For 7 aluminium-doped crystals I calculated the maximum gap near the Fermi level, distance to the site's neighbours and change in volume per atom with PBE, using GPAW. The results are in the table.

| crystal | crystal structure | defect | max. gap near the Fermi level (eV) | mean distance to neighbours (Å) | change in volume (%) |
|---|---|---|---|---|---|
| GaAs | zinc blende | Al-doped, cell of 32 atoms | 0.238 | 2.484 | -0.10 |
| SiGeO4 | I-4 | Al-doped, cell of 30 atoms | 4.239 | 1.764 | 3.29 |
| Cs2SnCl6 | Fm-3m | Al-doped, cell of 36 atoms | 2.551 | 2.337 | -1.18 |
| KAgGeF6 | F-43m | Al-doped, cell of 36 atoms | 2.619 | 1.864 | -4.31 |
| Si5GeSn2 | Pm | Al-doped, cell of 32 atoms | 0.255 | 2.515 | 0.29 |
| Mg3ZnF8 | Pmmm | Al-doped, cell of 36 atoms | 4.806 | 1.869 | 1.49 |
| Cd2HgSeS2 | P3m1 | Al-doped, cell of 24 atoms | 0.406 | 2.411 | -1.01 |

The maximum gap near the Fermi level ranges from 0.238 eV for Al-doped GaAs to 4.806 eV for Al-doped Mg3ZnF8. On the whole, the maximum gap near the Fermi level is smaller where the distance to the site's neighbours is larger. I note Al-doped Si5GeSn2 against Al-doped GaAs as an exception: the distance to the site's neighbours is 2.515 Å vs. 2.484 Å, so the distance to the site's neighbours of Al-doped Si5GeSn2 is larger, while its maximum gap near the Fermi level, 0.255 eV, is larger than the 0.238 eV I get for Al-doped GaAs. For Al-doped KAgGeF6 I get a distance to the site's neighbours of 1.864 Å and for Al-doped Mg3ZnF8 one of 1.869 Å, so nearly the same. Their maximum gaps near the Fermi level, 2.619 eV and 4.806 eV, are clearly apart.